Computed band gap, electron affinity and surface energy of films that contain chlorine

For 10 films that contain chlorine, the table gives the band gap, electron affinity and surface energy that GPAW yields at the PBE level.

| crystal | crystal structure | film | band gap (eV) | electron affinity (eV) | surface energy (J/m²) |
|---|---|---|---|---|---|
| Cs2PbCl6(111) | Fm-3m | 6.3 Å | 1.67 | 5.28 | 0.1 |
| AgCl(001) | rock salt | 14.0 Å | 1.00 | 4.51 | 0.1 |
| Ag3BrCl2(100) | Immm | 4.0 Å | 2.02 | 3.90 | 0.1 |
| Na3Ag2Cl5(100) | C2/m | 5.7 Å | 2.32 | 3.85 | 0.4 |
| Cs2CdCl4(100) | I4/mmm | 13.4 Å | 2.94 | 3.05 | 0.1 |
| Na5I2Cl3(100) | C2/m | 18.4 Å | 3.56 | 3.01 | 0.2 |
| NaHClF(11-20) | R3m | 10.2 Å | 4.80 | 2.14 | 0.1 |
| NaCl(110) | rock salt | 8.1 Å | 4.32 | 2.04 | 0.3 |
| LiCl(10-10) | wurtzite | 3.4 Å | 6.00 | 1.61 | 0.1 |
| CsNaCl2(11-20) | R-3m | 4.4 Å | 4.51 | 1.39 | 0.1 |

The band gap reaches its maximum for LiCl(10-10) (6.00 eV) and its minimum for AgCl(001) (1.00 eV). A larger band gap tends to go with a smaller electron affinity in this set. Cs2PbCl6(111) and AgCl(001) run against this tendency: Cs2PbCl6(111) has the larger band gap of the two (1.67 eV against 1.00 eV), yet its electron affinity, 5.28 eV, is larger than that of AgCl(001), 4.51 eV. For the 3 crystals that contain silver, the mean band gap is 1.78 eV, while the remaining crystals average 3.97 eV.